Results for crystals of space group P3m1: density, volume per atom and minimum direct gap

Entries: 7 crystals of space group P3m1. Columns: density, volume per atom and minimum direct gap, as calculated with PBE+D3(BJ) in Quantum ESPRESSO 7.5. The atomic mass column is taken from the formula and was not calculated.

| crystal | mean atomic mass (u) | density (g/cm³) | volume per atom (Å³) | minimum direct gap (eV) |
|---|---|---|---|---|
| SiC | 20.05 | 3.2 | 10.273 | 3.12 |
| Al4SeS3 | 35.38 | 2.6 | 22.175 | 2.37 |
| Ba2SeO | 92.41 | 4.3 | 35.284 | 2.20 |
| CuI | 95.22 | 6.2 | 25.339 | 1.59 |
| NaSbTe2 | 99.99 | 4.4 | 37.926 | 0.50 |
| Ba2TeO | 104.56 | 4.5 | 38.340 | 1.21 |
| LaGaTe3 | 118.29 | 5.7 | 34.397 | 0.35 |

Of all entries, SiC has the largest minimum direct gap at 3.12 eV, while LaGaTe3 has the smallest at 0.35 eV. Crystals with a higher mean atomic mass mostly have a smaller minimum direct gap. Not every pair follows this. For Ba2TeO the mean atomic mass is 104.56 u, for NaSbTe2 it is 99.99 u, yet the minimum direct gap of Ba2TeO, at 1.21 eV, is larger than the 0.50 eV of NaSbTe2. The 3 crystals that contain tellurium have a mean minimum direct gap of 0.69 eV. The others average 2.32 eV.